### Computed formation energy, elastic constant C12, Poisson's ratio and density for crystals of space group P3m1

We calculated the formation energy, elastic constant C12, Poisson's ratio and density of 9 crystals of space group P3m1 with PBEsol in VASP. The table collects the results.

| crystal | formation energy (eV/atom) | C12 (GPa) | Poisson's ratio | density (g/cm³) |
|---|---|---|---|---|
| Nb2WCN2 | −0.9213 | 238.3 | 0.228 | 10.727 |
| Cd3TeS2 | −0.4966 | 41.7 | 0.368 | 5.282 |
| Al2InPN2 | −0.4761 | 86.2 | 0.322 | 4.155 |
| MgZn5Te6 | −0.4570 | 35.0 | 0.307 | 5.367 |
| GaInN2 | −0.2516 | 105.7 | 0.299 | 6.587 |
| ZnHg2Te2S | −0.2459 | 36.0 | 0.350 | 7.160 |
| ZnBeHgTe3 | −0.2338 | 31.5 | 0.306 | 6.491 |
| Ga2InSb3 | −0.0807 | 30.9 | 0.286 | 5.603 |
| Al2InBi3 | 0.1045 | 28.4 | 0.300 | 6.487 |

In the table, the highest elastic constant C12 belongs to Nb2WCN2 (238.3 GPa) and the lowest elastic constant C12 to Al2InBi3 (28.4 GPa). Crystals with a higher formation energy tend to have a lower elastic constant C12. One exception is GaInN2, whose formation energy (−0.2516 eV/atom) is higher than that of Cd3TeS2 (−0.4966 eV/atom) while its elastic constant C12 (105.7 GPa) is higher than that of Cd3TeS2 (41.7 GPa). For the 3 crystals that contain nitrogen, the mean elastic constant C12 is 143.4 GPa, compared with 33.9 GPa for the rest. Whether every crystal listed can be synthesized is not established by these calculations. Some are known only on paper.